**Point defects in crystals that contain oxygen: defect formation energy and gap between filled and empty levels**

Calculations with PBE in Quantum ESPRESSO gave defect formation energy and gap between filled and empty levels for 10 point defects in crystals that contain oxygen, as tabulated below.

| crystal | crystal structure | defect | defect formation energy (eV) | gap between filled and empty levels (eV) |
|---|---|---|---|---|
| YScSi2O7 | C2 | O interstitial, cell of 34 atoms | 1.78 | 3.408 |
| HfSn3O8 | Cmmm | Hf-on-Sn antisite (site 2 of 2), cell of 24 atoms | -5.81 | 1.962 |
| GaInO3 | R3c | In-on-Ga antisite, cell of 40 atoms | 0.76 | 1.524 |
| Ta2O5 | Pbam | O vacancy (site 1 of 3), cell of 27 atoms | 5.93 | 0.205 |
| MgV2O6 | C2/m | O vacancy (5-fold site), cell of 26 atoms | 4.14 | 0.175 |
| Y2O3 | P-3m1 | Y vacancy, +1% biaxial strain in the (0001) plane, cell of 29 atoms | 4.06 | 0.000 |
| BaSrMgWO6 | F-43m | Sr vacancy, cell of 39 atoms | 8.24 | 0.000 |
| AlInO3 | R3c | In vacancy, cell of 39 atoms | 7.68 | 0.000 |
| TaNO | P2_1/c | N vacancy, cell of 23 atoms | 2.66 | 0.000 |
| Ga3InO6 | Cm | Ga vacancy (site 3 of 3), cell of 29 atoms | 9.22 | 0.000 |

Defect formation energy and gap between filled and empty levels tend to move in opposite directions: where defect formation energy is higher, gap between filled and empty levels is usually smaller. An exception: the O vacancy in Ta2O5 has a defect formation energy of 5.93 eV against 2.66 eV for the N vacancy in TaNO, so the higher value, but a gap between filled and empty levels of 0.205 eV against 0.000 eV, which is larger.